Table of formation energy and minimum direct gap for crystals that contain hafnium

Below are the formation energy and minimum direct gap for 11 crystals that contain hafnium. All values were calculated with PBEsol using CP2K.

```
crystal    structure  formation energy (eV/atom)  minimum direct gap (eV)
HfSi2C3         P3m1                       -0.09                    0.565
HfSi2C3       P6_3mc                       -0.09                    0.945
ZrHf2GeO8       Pmm2                       -3.02                    1.096
HfSiS4      I4_1/amd                       -1.08                    1.730
Mg2ZrHfO6       I4/m                       -2.91                    2.004
KBaHfNbO6      F-43m                       -3.07                    2.293
KHf2BiO6      P4/mmm                       -2.73                    2.747
HfSnO4      P2_12_12                       -2.59                    2.946
HfGeO4            Pc                       -2.68                    3.672
HfTi2O6         C222                       -3.07                    3.819
MgHfAl2O6         R3                       -3.12                    5.111
```

For the 8 crystals that contain oxygen, the formation energy averages -2.90 eV/atom. The other crystals average -0.42 eV/atom. In most cases, a crystal with a larger minimum direct gap has a lower formation energy. HfSnO4 goes against this tendency. Its minimum direct gap is larger than that of ZrHf2GeO8 (2.946 eV against 1.096 eV), yet its formation energy, -2.59 eV/atom, is higher than the -3.02 eV/atom of ZrHf2GeO8.